Table of maximum atomic spin moment and formation energy for crystals that contain arsenic

The table lists the maximum atomic spin moment and formation energy of 12 crystals that contain arsenic, calculated with PBE in VASP 6.6.1. Unlike the other columns, the mean atomic mass is fixed by the formula and was not calculated.

```
crystal      structure  max. spin moment of an atom (μB)  mean atomic mass (u)  formation energy (eV/atom)
LuNiCuAs      I4_1/amd                              0.00                 93.03                       −0.58
V9Re4As       P6_3/mmc                              0.00                 91.30                        0.01
La6Ni6As17       I-43m                              0.00                 84.80                       −0.77
Zr4CoAs         P4/mcc                              0.00                 83.13                       −0.57
Fe3NiSb3As5         Pm                              0.56                 80.51                       −0.15
Zr2NiAs2      P6_3/mmc                              0.00                 78.20                       −1.03
LaMn3As3      P6_3/mmc                              3.76                 75.50                       −0.39
Y3Co3As4         I-43d                              0.60                 74.32                       −0.75
Mn3Co3Sb2As      P-62m                              3.10                 73.34                       −0.03
Fe2Co2SbAs       F-43m                              2.89                 71.04                       −0.03
Fe2CoAs3            Pm                              0.99                 65.90                       −0.25
CrFe4As2      P4_2/mnm                              3.09                 60.75                        0.02
```

LaMn3As3 and Y3Co3As4 have almost the same mean atomic mass (75.50 u and 74.32 u) but clearly different values of maximum atomic spin moment (3.76 μB and 0.60 μB). Where the mean atomic mass is higher, the maximum atomic spin moment is usually smaller, although the relation is not strict.

LaMn3As3 does not follow this pattern: its mean atomic mass is higher than that of Fe2CoAs3 (75.50 u against 65.90 u), yet its maximum atomic spin moment is larger (3.76 μB against 0.99 μB). Averaged over the 4 crystals that contain nickel, the maximum atomic spin moment is 0.14 μB, compared with 1.80 μB for the others.